# Results for crystals that contain scandium: refractive indices at 589 nm with excitons

The refractive indices at 589 nm with excitons of 9 crystals that contain scandium were computed at the HSE06+BSE level with VASP. The table below collects the results. The geometries had been relaxed with a different method, r2SCAN, prior to these calculations. The mean atomic mass followed from the formula and was not part of the calculated results.

| crystal | mean atomic mass (u) | refractive index at 589 nm, with excitons |
|---|---|---|
| ScVO4 (I4_1/a) | 26.6 | 2.427 |
| ScVO4 (I4_1/amd) | 26.6 | 2.256 |
| ScAl2InN4 (P2/m) | 33.7 | 2.679 |
| ScAlSb2O6 (R3m) | 41.1 | 2.344 |
| ScSbO3 (R3m) | 42.9 | 2.273 |
| ScGaIn2O6 (P-6m2) | 44.0 | 2.119 |
| ScTaO4 (P2/c) | 48.3 | 2.282 |
| Ba2ScTaO6 (Fm-3m) | 59.7 | 2.204 |
| ScBiO3 (P-3m1) | 60.4 | 2.696 |

The refractive index at 589 nm with excitons showed no clear dependence on mean atomic mass across the table. The calculations did not settle whether every crystal listed can be made. Some are known only on paper.